Crystals that contain barium: mean nearest-neighbour distance and elastic constant C12

For 19 crystals that contain barium, the mean nearest-neighbour distance and elastic constant C12 were computed at the LDA level with GPAW 26.7.0. The results are collected in the table.

| crystal | structure | mean nearest-neighbour distance (Å) | C12 (GPa) |
|---|---|---|---|
| Ba2NbAlO6 | Fm-3m | 2.123 | 131.46 |
| BaTiO3 | cubic perovskite | 2.137 | 118.94 |
| BaTaNO2 | P4/mmm | 2.194 | 116.19 |
| BaGeO3 | cubic perovskite | 2.103 | 115.81 |
| Ba2ZrPbO6 | P4/mmm | 2.241 | 113.52 |
| Ba2TaAsO6 | Fm-3m | 2.171 | 106.10 |
| Ba2ZrSnO6 | Fm-3m | 2.220 | 98.19 |
| BaSnO3 | cubic perovskite | 2.209 | 95.50 |
| Ba2TaSbO6 | Fm-3m | 2.196 | 90.14 |
| BaZrO3 | cubic perovskite | 2.242 | 89.14 |
| BaAgAs | P-6m2 | 2.867 | 49.93 |
| BaNaAs | P-6m2 | 3.012 | 37.32 |
| BaIn3 | Cu3Au type | 3.423 | 27.83 |
| BaMg2Sb2 | P-3m1 | 2.971 | 24.89 |
| BaLiAs | P-6m2 | 2.844 | 24.73 |
| BaMg2Bi2 | P-3m1 | 3.035 | 22.51 |
| BaLiAs | P6_3/mmc | 2.883 | 18.68 |
| Ba2PI | R-3m | 3.257 | 18.28 |
| BaLiBi | P6_3/mmc | 3.097 | 13.77 |

The elastic constant C12 is mostly lower where the mean nearest-neighbour distance is larger. Against this trend, the elastic constant C12 of BaIn3 (27.83 GPa) is higher than that of BaLiAs (P6_3/mmc) (18.68 GPa), even though the mean nearest-neighbour distance of BaIn3 (3.423 Å) is larger than that of BaLiAs (P6_3/mmc) (2.883 Å). The elastic constant C12 ranges from 13.77 GPa for BaLiBi to 131.46 GPa for Ba2NbAlO6.